# Table of elastic constant C33 and maximum zone-centre phonon frequency without LO shift for crystals that contain arsenic

The table below lists the elastic constant C33 and maximum zone-centre phonon frequency without LO shift of 7 crystals that contain arsenic, calculated with MACE-MPA-0+D3(BJ) in MACE 0.3.16.

<table>
<tr><th>crystal</th><th>structure</th><th>C33 (GPa)</th><th>max. phonon at Γ, no LO shift (cm⁻¹)</th></tr>
<tr><td>Li2TaAsO6</td><td>R-3</td><td>289.64</td><td>845.8</td></tr>
<tr><td>AlGa2AsP2</td><td>P3m1</td><td>158.89</td><td>425.5</td></tr>
<tr><td>Ga4InAs2P3</td><td>R3m</td><td>143.36</td><td>364.9</td></tr>
<tr><td>Al2SbAs</td><td>R3m</td><td>126.49</td><td>349.5</td></tr>
<tr><td>Mg2AsCl</td><td>P3m1</td><td>98.90</td><td>322.1</td></tr>
<tr><td>As2Te2S</td><td>R3m</td><td>59.99</td><td>238.8</td></tr>
<tr><td>Bi4As2Se3</td><td>P-3m1</td><td>46.09</td><td>163.8</td></tr>
</table>

Li2TaAsO6 shows the highest maximum zone-centre phonon frequency without LO shift in the table (845.8 cm⁻¹), while the lowest belongs to Bi4As2Se3 (163.8 cm⁻¹). Without exception, each crystal holds the same place in the order by elastic constant C33 as in the order by maximum zone-centre phonon frequency without LO shift.